A table of formation energy, shear modulus and elastic constant C11 for crystals of space group I-4m2

Here we present formation energy, shear modulus and elastic constant C11 for 10 crystals of space group I-4m2, all calculated with PET-OMAD-S in UPET 0.3.1.

```
crystal	formation energy (eV/atom)	shear modulus (GPa)	C11 (GPa)
Si2GeSn3	0.1165	25	92
Si9Sn	0.0527	41	143
CdHg2Te3	-0.2140	10	56
Cd2HgTe2Se	-0.3450	12	65
Al7SbAs6	-0.3746	34	115
Ga5AsP4	-0.3809	44	142
Zr2Al3Ga3	-0.5261	70	180
Cd4HgSeS4	-0.5268	15	85
YScAl2Ga4N8	-0.9785	61	254
Mg5Se2S3	-1.3321	15	77
```

The shear modulus and the elastic constant C11 broadly rise together: where the shear modulus is higher, the elastic constant C11 is mostly higher. An exception appears for Ga5AsP4 and Si9Sn, where Ga5AsP4 has the higher shear modulus (44 GPa against 41 GPa) but a lower elastic constant C11 (142 GPa against 143 GPa).